Below are 17 crystals of the NiAs type with their entropy at 298 K, density and lattice parameter c. The values come from PBEsol calculations run in Quantum ESPRESSO.

```
crystal,entropy at 298 K (J/(K·mol of atoms)),density (g/cm³),c (Å)
AlAg,35.6,6.90,8.8032
AlRh,27.5,7.83,7.8427
AlRu,29.0,7.76,7.7842
VAs,26.4,7.12,6.5318
TiS,21.4,4.65,6.4063
MoP,22.7,7.47,6.3942
CdS,39.0,5.97,6.3760
VP,19.4,5.29,6.2508
TiAs,28.9,5.94,6.0620
PdTe,43.5,9.14,5.6229
RhTe,40.0,9.77,5.6150
PdSb,42.1,9.36,5.5899
AuSn,48.6,11.66,5.5368
PtSn,41.7,13.04,5.4377
NbC,17.5,7.94,5.3007
NiTe,38.4,8.64,5.1832
NiAs,33.2,7.95,4.9569
```

The entropy at 298 K mostly follows the density. A higher density usually comes with a higher entropy at 298 K. NbC and CdS go against this. Although NbC has the higher density of the two (7.94 g/cm³ and 5.97 g/cm³), its entropy at 298 K of 17.5 J/(K·mol of atoms) is lower than the 39.0 J/(K·mol of atoms) of CdS. AuSn has the highest entropy at 298 K in the table, 48.6 J/(K·mol of atoms). The lowest entropy at 298 K belongs to NbC, at 17.5 J/(K·mol of atoms). Taken as a group, the 3 crystals that contain tellurium have a mean entropy at 298 K of 40.6 J/(K·mol of atoms). The remaining crystals have a mean of 30.9 J/(K·mol of atoms). With 7.94 g/cm³ and 7.95 g/cm³, NbC and NiAs have almost equal densities. Their entropies at 298 K, 17.5 J/(K·mol of atoms) and 33.2 J/(K·mol of atoms), are clearly apart.